# Calculated density and volume per atom of crystals that contain rhenium

For 11 crystals that contain rhenium, the table shows the density and volume per atom. These were obtained from SevenNet-l3i5 calculations in SevenNet 0.13.0. The mean atomic mass depends only on the formula, not on the calculations.

| crystal | mean atomic mass (u) | density (g/cm³) | volume per atom (Å³) |
|---|---|---|---|
| K2ReCl2F4 (P4/mmm) | 46 | 3.53 | 21.474 |
| NaCuRe2O8 (I-4) | 49 | 5.27 | 15.416 |
| ReMoO6 (P4/nmm) | 47 | 5.54 | 14.180 |
| ReSnTe2S2 (Imm2) | 104 | 6.05 | 28.532 |
| Sr2CdReO6 (Fm-3m) | 57 | 6.58 | 14.388 |
| Sr2NiReO6 (Fm-3m) | 52 | 6.79 | 12.619 |
| TiReSi (P-62m) | 87 | 10.02 | 14.488 |
| YRe2SiC (Cmcm) | 100 | 10.56 | 15.770 |
| Co2ReGe (Heusler) | 94 | 12.44 | 12.568 |
| CoReB (Pnma) | 85 | 14.11 | 10.042 |
| Ta2RuRe (Heusler) | 162 | 16.54 | 16.294 |

Most crystals with a higher density also have a higher mean atomic mass. The rule is not strict. Compare CoReB with ReSnTe2S2. The density is higher for CoReB (14.11 g/cm³) than for ReSnTe2S2 (6.05 g/cm³). Still, the mean atomic mass of CoReB is lower, at 85 u against 104 u. Density is mean atomic mass divided by volume per atom. The atoms of ReSnTe2S2 are heavier than those of CoReB. But the volume per atom is 28.532 Å³ against 10.042 Å³. This is why ReSnTe2S2 is less dense. If only the 4 crystals that contain oxygen are counted, the mean density is 6.04 g/cm³. The other crystals give a mean of 10.46 g/cm³.